Each row gives one of 13 point defects in crystals that contain aluminium, with the defect formation energy and gap between filled and empty levels calculated with r2SCAN in the unnamed code.

```
crystal      crystal structure                                                      defect  defect formation energy (eV)  gap between filled and empty levels (eV)
AlGaO3                     R3c                         Ga-on-Al antisite, cell of 40 atoms                          3.18                                     4.747
AlIn4Sb2P3                 R3m                   P vacancy (site 2 of 3), cell of 29 atoms                          2.99                                     0.000
AlGaIn2N4                  I-4                         Al-on-Ga antisite, cell of 32 atoms                         -1.94                                     1.427
ScAlBi2O6                   R3                           Li interstitial, cell of 41 atoms                          1.36                                     0.000
AlGa2InO6                   Cm         O vacancy (next to 2 Ga and 1 In), cell of 29 atoms                          3.33                                     2.370
Al2In2Sb3As                 Pm                  Sb vacancy (site 3 of 6), cell of 31 atoms                          3.10                                     0.000
ScAl2GaN4                   Pm   N vacancy (next to 1 Al, 2 Ga and 1 Sc), cell of 31 atoms                          3.74                                     0.416
AlIn2N3                     Cm                   N vacancy (site 3 of 6), cell of 23 atoms                          3.34                                     0.000
Al2GaAs2P                 P3m1                          P-on-Ga antisite, cell of 24 atoms                          2.76                                     0.000
AlGa2In3N6                  Cm           Ga-on-In antisite (site 1 of 3), cell of 36 atoms                         -1.31                                     1.142
NbAlO4                    Pbcn                         Nb-on-Al antisite, cell of 48 atoms                          3.15                                     0.311
Al4Ga3AsP6                 R3m  Al-on-Ga antisite (next to 1 As and 3 P), cell of 42 atoms                         -0.42                                     1.468
LiAlCo4Se8               F-43m        Se vacancy (next to 1 Al and 3 Co), cell of 27 atoms                          3.28                                     0.287
```

The defect formation energy hardly separates the O vacancy in AlGa2InO6 from the Se vacancy in LiAlCo4Se8 (3.33 eV against 3.28 eV), while the gap between filled and empty levels does (2.370 eV against 0.287 eV). No clear link between the defect formation energy and the gap between filled and empty levels appears in these data. A mean gap between filled and empty levels of 1.653 eV holds for the 7 crystals that contain gallium, and one of 0.100 eV for the others.

The defects carry no charge, and the energies assume exchange of atoms with the pure elements.